Calculations with MACE-MPA-0+D3(BJ) in MACE were carried out for 11 crystals of 5 elements. The resulting longitudinal speed of sound and Debye temperature are summarized in the table.

\begin{tabular}{lrr}
\hline
crystal & longitudinal speed of sound (km/s) & elastic Debye temperature (K) \\
\hline
Mg2Zn4Ga3InO12 (Pm) & 6.13 & 407.67 \\
Ba4Hf2TiSnO12 (I4/mmm) & 6.25 & 497.62 \\
Mg2Cd6TeSe4S3 (Cm) & 3.67 & 184.61 \\
Sc2AlGaIn2N6 (Pm) & 7.59 & 634.41 \\
Y4Cu4Se3SO4 (I4mm) & 4.43 & 311.43 \\
Al2Ga5InSb2P6 (Pm) & 5.02 & 300.38 \\
Mg2Cd6Te3Se4S (Cm) & 3.46 & 171.50 \\
ScTaNbAlO8 (Cm) & 7.04 & 498.10 \\
MgZn3Si2Ge2O12 (P1) & 5.16 & 433.79 \\
In3Sb3Te5SeS3 (Cm) & 2.83 & 161.60 \\
ScAlGaInO6 (Cm) & 6.04 & 413.17 \\
\hline
\end{tabular}

A broad positive relation between Debye temperature and longitudinal speed of sound is seen: the crystals with a higher Debye temperature mostly show a higher longitudinal speed of sound. The tendency does not hold for MgZn3Si2Ge2O12 and Mg2Zn4Ga3InO12. With a Debye temperature of 433.79 K, MgZn3Si2Ge2O12 exceeds Mg2Zn4Ga3InO12 (407.67 K), but its longitudinal speed of sound, 5.16 km/s, is lower than that of Mg2Zn4Ga3InO12, 6.13 km/s. The 3 crystals that contain tellurium have a mean Debye temperature of 172.57 K, compared with 437.07 K for the remaining crystals. Values of the Debye temperature range from 161.60 K for In3Sb3Te5SeS3 to 634.41 K for Sc2AlGaIn2N6.